Distance to the site's neighbours, density of states near the Fermi level and change in volume per atom of point defects in crystals that contain zirconium

The following 16 point defects in crystals that contain zirconium are listed with their distance to the site's neighbours, density of states near the Fermi level and change in volume per atom, as calculated in the unnamed plane-wave code with rVV10.

| crystal | crystal structure | defect | mean distance to neighbours (Å) | DOS within 0.4 eV of the Fermi level (states/eV per atom) | change in volume (%) |
|---|---|---|---|---|---|
| Zr2HfTe2Se2S2 | C2 | Ta-doped, cell of 27 atoms | 2.67 | 0.28 | −1.743 |
| ZrWTe2S2 | P-6m2 | As-doped, cell of 24 atoms | 2.56 | 0.53 | −1.558 |
| Zr2TiSe4S2 | P3m1 | Nb-doped, cell of 36 atoms | 2.65 | 0.37 | −1.346 |
| Zr3Te2 | I4/mmm | Se-doped, cell of 25 atoms | 2.81 | 0.77 | −1.002 |
| Zr3TiTe7Se | P3m1 | P-doped, cell of 36 atoms | 2.56 | 0.44 | −0.935 |
| ZrSe3 | P2_1/m | Bi-doped, cell of 32 atoms | 2.75 | 0.25 | −0.629 |
| ZrMoTe4 | P2_1/m | 12.5% Ta | 2.84 | 0.46 | −0.532 |
| ZrSnTe4 | P-3m1 | In-doped, cell of 24 atoms | 2.99 | 0.46 | −0.423 |
| ZrMo3Te8 | Pm | Fe-doped, cell of 24 atoms | 2.83 | 0.63 | −0.124 |
| Zr2TiWTe8 | P-1 | Sc-doped, cell of 36 atoms | 2.89 | 0.56 | 0.261 |
| Zr3PtTe4S4 | Pm | Cl-doped, cell of 24 atoms | 2.91 | 0.27 | 0.368 |
| ZrHfTe2Se2 | P2/m | I-doped, cell of 24 atoms | 3.05 | 0.31 | 0.379 |
| ZrN | rock salt | C-doped, cell of 32 atoms | 2.30 | 0.33 | 0.439 |
| ZrMoSe4 | P-6m2 | Sb-doped, cell of 24 atoms | 3.09 | 0.34 | 0.468 |
| ZrTiSe4 | P2/m | Bi-doped, cell of 24 atoms | 3.02 | 0.43 | 1.235 |
| ZrPtTeS3 | P3m1 | Sb-doped, cell of 24 atoms | 2.79 | 0.33 | 2.457 |

Density of states near the Fermi level: maximum 0.77 states/eV per atom (Se-doped Zr3Te2), minimum 0.25 states/eV per atom (Bi-doped ZrSe3). No clear connection between change in volume per atom and density of states near the Fermi level is apparent here. Crystals that contain selenium (7 of them) average 0.35 states/eV per atom in density of states near the Fermi level. The remaining crystals average 0.48 states/eV per atom.